Table of point defects in crystals that contain silver: substitution energy and gap between filled and empty levels

With PBEsol in Quantum ESPRESSO, the substitution energy and gap between filled and empty levels were calculated for 8 point defects in crystals that contain silver. The results are listed in the table.

| crystal | crystal structure | defect | substitution energy (eV) | gap between filled and empty levels (eV) |
|---|---|---|---|---|
| Ag3AsS3 | R3c | Sb-doped, cell of 28 atoms | −0.3 | 0.74 |
| InAgO2 | R-3m | Cl-doped, cell of 28 atoms | 1.9 | 0.00 |
| Cs2AgSbCl6 | Fm-3m | Br-doped, cell of 30 atoms | 0.2 | 1.08 |
| AgI | wurtzite | Br-doped, cell of 36 atoms | 0.0 | 1.20 |
| Cu7AgO4 | P2/m | P-doped, cell of 24 atoms | 2.1 | 0.00 |
| Ag2CO3 | P2_1/m | Ge-doped, cell of 36 atoms | 0.3 | 0.23 |
| NaAgH2O2 | P2_12_12 | Hg-doped, cell of 36 atoms | 0.5 | 0.00 |
| AgCSN | C2/c | B-doped, cell of 32 atoms | 0.4 | 0.00 |

Of these crystals, 4 contain oxygen. Their mean gap between filled and empty levels is 0.06 eV. For the others, it is 0.76 eV. The substitution energy and the gap between filled and empty levels tend to move in opposite directions. A higher substitution energy is mostly found with a smaller gap between filled and empty levels. One exception is Br-doped Cs2AgSbCl6 compared with Sb-doped Ag3AsS3: Br-doped Cs2AgSbCl6 has the higher substitution energy of the two (0.2 eV against −0.3 eV), yet its gap between filled and empty levels is larger (1.08 eV against 0.74 eV). The defect energies are for neutral defects, with atoms exchanged with the pure elements.